This page lists the effective hole mass, minimum direct gap and maximum zone-centre phonon frequency without LO shift of 6 crystals that contain indium. I calculated all values with revPBE in SIESTA 5.4.2.

\begin{tabular}{lrrrr}
\hline
crystal & structure & hole mass (mₑ) & minimum direct gap (eV) & max. phonon at Γ, no LO shift (cm⁻¹) \\
\hline
InAgPCl & P3m1 & 0.2 & 0.906 & 313 \\
InP & wurtzite & 0.1 & 0.457 & 308 \\
ScInN2 & P-4m2 & 1.2 & 1.845 & 561 \\
InP & zinc blende & 0.1 & 0.447 & 284 \\
InBN2 & P-4m2 & 0.3 & 0.777 & 865 \\
RbZr2InO6 & I-42m & 1.5 & 1.505 & 738 \\
\hline
\end{tabular}

I see a general tendency for a larger effective hole mass to go with a larger minimum direct gap. One exception is InBN2: its effective hole mass is larger than that of InAgPCl (0.3 mₑ against 0.2 mₑ), yet its minimum direct gap is smaller (0.777 eV against 0.906 eV). Of all entries, ScInN2 has the largest minimum direct gap, at 1.845 eV, and InP (zinc blende) has the smallest, at 0.447 eV.